**Calculated density of states near the Fermi level, degree of spin polarisation near the Fermi level and maximum atomic spin moment for crystals that contain palladium**

Each row of the table is one of 18 crystals that contain palladium, and the columns give the density of states near the Fermi level, degree of spin polarisation near the Fermi level and maximum atomic spin moment. All values come from calculations with PBEsol, run in FLEUR MaX-R8.1. The crystal structures had been relaxed with PBE before these calculations were made.

```
crystal     structure  DOS within 0.2 eV of the Fermi level (states/eV per atom)  degree of spin polarisation (%)  max. spin moment of an atom (μB)
Fe2CoPd          P2/m                                                       1.00                            69.77                             2.758
Fe4NiPd2Pt       C2/m                                                       0.66                            53.15                             2.889
Fe2PdRh        P4/mmm                                                       1.08                            25.33                             2.943
CoPd             C2/m                                                       1.20                            77.51                             1.966
CoPdB            Fmmm                                                       0.91                            50.01                             1.097
Ni5Pd3         I4/mmm                                                       1.68                            79.09                             0.837
Fe2Co2NiPd     P4/mmm                                                       0.92                            67.60                             2.758
MnNiPdPt         Pmmm                                                       0.94                             2.48                             3.600
MnPd             R-3m                                                       0.73                            53.81                             3.818
Co2NiPd          Pmmm                                                       1.21                            76.65                             1.880
MnFePd2         I-4m2                                                       0.74                            57.92                             3.666
FeCo2Pd          P4mm                                                       0.87                            61.59                             2.834
CoPd        CsCl type                                                       1.69                            88.28                             2.017
Fe2PdPt        P4/mmm                                                       0.66                            50.93                             2.964
FeAuPd6        P4/mmm                                                       1.00                            27.71                             3.357
Fe3CoNiPd        P4mm                                                       1.12                            73.10                             2.929
Ni2PdPt          Pmmm                                                       1.56                            65.07                             0.790
CoNi2Pd          Cmmm                                                       1.43                            77.14                             1.907
```

Averaged over the 9 crystals that contain iron, the density of states near the Fermi level is 0.89 states/eV per atom. For the remaining crystals the mean is 1.26 states/eV per atom. The density of states near the Fermi level and the degree of spin polarisation near the Fermi level tend to go together in this table: a higher density of states near the Fermi level usually comes with a higher degree of spin polarisation near the Fermi level. Fe2PdRh and MnFePd2 go against this tendency. The density of states near the Fermi level of Fe2PdRh (1.08 states/eV per atom) is higher than that of MnFePd2 (0.74 states/eV per atom), yet its degree of spin polarisation near the Fermi level (25.33 %) is lower than the degree of spin polarisation near the Fermi level of MnFePd2 (57.92 %).